Here we have 10 films with (100) faces, and for each one the table lists the net spin moment per atom and work function, all calculated with PBE in Quantum ESPRESSO.

```
crystal         crystal structure                    film  net moment per atom (μB)  work function (eV)
CoNiPd(100)                  I4mm                   5.3 Å                       1.0               4.564
Ni3Pt2(100)                  C2/m                   3.7 Å                       0.7               5.266
FeNi2(100)                 I4/mmm                   3.8 Å                       1.5               4.317
CoIrRu(100)                  Imm2                   6.7 Å                       0.6               4.596
Sr2HfRuO6(100)               I4/m                  11.4 Å                       0.2               4.215
MnAlGe(100)                P4/nmm                   3.9 Å                       1.1               4.383
Fe2SiGe(100)                 P2_1                  13.7 Å                       0.6               4.419
NiPt2Mo(100)                    –  9 Å, Ni at the surface                       0.0               4.838
LiLaVO4(100)               P4/nmm                   3.8 Å                       0.1               2.617
Mn2FeSn(100)                 Ama2                   6.4 Å                       2.2               4.315
```

Nothing in the table has a work function above that of Ni3Pt2(100), 5.266 eV, or below that of LiLaVO4(100), 2.617 eV. There is no obvious connection in this table between the work function of a crystal and its net spin moment per atom.